Calculated density of states near the Fermi level and work function for films with (001) faces

For 11 films with (001) faces, density of states near the Fermi level and work function were calculated with r2SCAN in VASP 6.6.1. The table sums up what came out.

```
crystal	crystal structure	film	DOS within 0.2 eV of the Fermi level (states/eV per atom)	work function (eV)
AuSnSb(001)	P2_13	10.0 Å	0.31	4.45
CrAl(001)	P4/nmm	11.6 Å	0.35	3.36
LaC2(001)	I4/mmm	9.8 Å	0.41	3.91
NiAs2(001)	Pnnm	8.9 Å	0.47	4.96
RhGe(001)	Pnma	9.7 Å	0.52	4.59
LaRhSi(001)	P2_13	6.3 Å	0.58	3.31
CuS2(001)	Pa-3	8.6 Å	0.63	5.29
HfTa2Si6(001)	C222	6.6 Å	0.75	4.11
W3Mo2(001)	C2/m	5.0 Å	0.84	3.80
ThPd(001)	Pnma	14.5 Å	0.89	3.02
RhRu2(001)	C2/m	6.1 Å	1.34	4.85
```

CuS2(001) comes out on top for work function with 5.29 eV, while ThPd(001) sits at the bottom with 3.02 eV. There is no obvious pattern connecting density of states near the Fermi level with work function in the table.